## Crystals of space group P1 that contain oxygen: lattice parameter b, band gap and density

Below you will find 8 crystals of space group P1 that contain oxygen. Their lattice parameter b, band gap and density were computed with PBE in Quantum ESPRESSO 7.5.

```
crystal       b (Å)  band gap (eV)  density (g/cm³)
SiGe3N4O2    5.4767           3.09              4.0
NbVZnCdO7    5.4366           2.85              4.5
ZrSi2GeN4O2  5.6143           3.22              3.6
TaNb2VO10    5.5154           1.66              5.0
TiSi2GeN4O2  5.4586           2.61              3.2
Zr2N2O       5.5417           1.95              5.8
HfSi2GeN4O2  5.5338           3.72              4.7
Ti3GeAs4O2   6.9757           0.00              3.9
```

We do not see any clear link between density and band gap for these crystals. Among these crystals, Zr2N2O has the highest density (5.8 g/cm³) and TiSi2GeN4O2 the lowest (3.2 g/cm³).

Keep in mind that PBE usually gives band gaps that are smaller than the measured values.